A table of crystals that contain niobium with their volume per atom and density

Calculations with PET-OMat-S in UPET 0.3.1 supply the volume per atom and density of 14 crystals that contain niobium, and these values make up the table below. The mean atomic mass requires no calculation of the kind described above, since it is fixed by the formula.

| crystal | volume per atom (Å³) | mean atomic mass (u) | density (g/cm³) |
|---|---|---|---|
| NbSiCN (R3m) | 9.724 | 36.75 | 6.3 |
| NbVCrN3 (P-62c) | 10.142 | 39.64 | 6.5 |
| TaNbSi2C4 (P3m1) | 12.477 | 47.26 | 6.3 |
| TiNb2MoN4 (P-3m1) | 10.545 | 48.21 | 7.6 |
| NbAl2 (Fddd) | 17.294 | 48.96 | 4.7 |
| Ti4Nb2CN (P-3m1) | 14.290 | 50.41 | 5.9 |
| Nb2CN (R-3m) | 11.322 | 52.96 | 7.8 |
| Ta3NbO8 (Immm) | 12.073 | 63.65 | 8.8 |
| Nb2C (R-3m) | 14.411 | 65.94 | 7.6 |
| ZrNbPb2O6 (P4/mmm) | 14.304 | 69.45 | 8.1 |
| TaNbMo2As4 (Pm) | 17.316 | 95.68 | 9.2 |
| TaNbSbAs2P (Cm) | 19.225 | 96.07 | 8.3 |
| Nb2Te (P-3m1) | 20.547 | 104.47 | 8.4 |
| Nb2WMo2 (Fmm2) | 16.795 | 112.31 | 11.1 |

The volume per atom is largest for Nb2Te, which reaches 20.547 Å³, and smallest for NbSiCN, which has 9.724 Å³. A larger volume per atom is generally accompanied by a higher mean atomic mass in this table. One exception is NbAl2. Its volume per atom of 17.294 Å³ exceeds the 12.073 Å³ of Ta3NbO8, while its mean atomic mass, at 48.96 u, is lower than that of Ta3NbO8, at 63.65 u. Although the volume per atom of NbAl2, 17.294 Å³, is close to that of TaNbMo2As4, 17.316 Å³, their mean atomic masses differ clearly: 48.96 u against 95.68 u.

Whether each of these crystals can be made is not settled by calculations of this kind. Some of them exist only on paper.